I ran rev-vdW-DF2 calculations in CP2K 2026.2 for 12 crystals with the half-Heusler structure and collected their density, band gap and volume per atom in the table below. The mean atomic mass in the table is not a calculated result. It follows directly from the chemical formula.

\begin{tabular}{lrrrr}
\hline
crystal & density (g/cm³) & mean atomic mass (u) & band gap (eV) & volume per atom (Å³) \\
\hline
TiPtGe & 9.8 & 105.19 & 0.9 & 17.857 \\
TiPdSi & 6.0 & 60.79 & 0.8 & 16.781 \\
ZrPdSi & 6.6 & 75.24 & 0.8 & 18.890 \\
HfPdSi & 9.4 & 104.33 & 0.7 & 18.476 \\
TiPdGe & 7.1 & 75.64 & 0.7 & 17.590 \\
ScPtSb & 9.2 & 120.60 & 0.6 & 21.741 \\
ScAuSn & 8.7 & 120.21 & 0.2 & 22.865 \\
RuMoSi & 7.6 & 75.03 & 0.0 & 16.321 \\
AlCuRu & 7.0 & 63.87 & 0.0 & 15.242 \\
LiAuSb & 8.0 & 108.56 & 0.0 & 22.442 \\
VRuSi & 6.4 & 60.03 & 0.0 & 15.517 \\
AlCuIr & 10.2 & 94.25 & 0.0 & 15.355 \\
\hline
\end{tabular}

No crystal in the table exceeds ScAuSn in volume per atom (22.865 Å³), and none falls below AlCuRu (15.242 Å³). Crystals with a larger volume per atom tend to have a higher mean atomic mass as well, though not in every case. Not every crystal fits. Compared with AlCuIr, TiPdSi has a larger volume per atom (16.781 Å³ versus 15.355 Å³) but a lower mean atomic mass (60.79 u versus 94.25 u). ZrPdSi and TiPtGe do not follow the tendency either. With 18.890 Å³ against 17.857 Å³, ZrPdSi has the larger volume per atom, but its mean atomic mass is lower, at 75.24 u compared with 105.19 u for TiPtGe. Averaged over the 3 crystals that contain ruthenium, the volume per atom is 15.693 Å³, against 19.111 Å³ for the rest. TiPtGe and TiPdGe have nearly the same volume per atom (17.857 Å³ and 17.590 Å³) but clearly different mean atomic masses (105.19 u and 75.64 u). I see no steady direction in the volume per atom along TiPdSi 16.781 Å³, ZrPdSi 18.890 Å³, HfPdSi 18.476 Å³, although only one element moves down its group from one crystal to the next.